revPBE calculations in FLEUR gave the band gaps listed here for 14 crystals of space group Fm-3m. Each structure was first relaxed with PBEsol. Unlike the other columns, the mean atomic mass is fixed by the formula.

```json
[
  {"crystal": "Na6CdI8", "mean atomic mass (u)": 84.4, "band gap (eV)": 2.75},
  {"crystal": "La2ScBiO6", "mean atomic mass (u)": 62.8, "band gap (eV)": 0.17},
  {"crystal": "ZrHfPb2O6", "mean atomic mass (u)": 78.0, "band gap (eV)": 2.52},
  {"crystal": "Sr2ZrHfO6", "mean atomic mass (u)": 54.1, "band gap (eV)": 3.63},
  {"crystal": "Ca2ZrHfO6", "mean atomic mass (u)": 44.6, "band gap (eV)": 3.58},
  {"crystal": "Ni7Pd", "mean atomic mass (u)": 64.7, "band gap (eV)": 0.00},
  {"crystal": "Na3Sb", "mean atomic mass (u)": 47.7, "band gap (eV)": 0.63},
  {"crystal": "ScB12", "mean atomic mass (u)": 13.4, "band gap (eV)": 0.00},
  {"crystal": "Sr2HfTiO6", "mean atomic mass (u)": 49.8, "band gap (eV)": 2.63},
  {"crystal": "Cs2YAgCl6", "mean atomic mass (u)": 67.5, "band gap (eV)": 3.97},
  {"crystal": "Cs2NaInCl6", "mean atomic mass (u)": 61.6, "band gap (eV)": 3.35},
  {"crystal": "ZrB12", "mean atomic mass (u)": 17.0, "band gap (eV)": 0.00},
  {"crystal": "FeNi6Pt", "mean atomic mass (u)": 75.4, "band gap (eV)": 0.00},
  {"crystal": "Ni7Ru", "mean atomic mass (u)": 64.0, "band gap (eV)": 0.00}
]
```

Here mean atomic mass and band gap vary without a clear connection.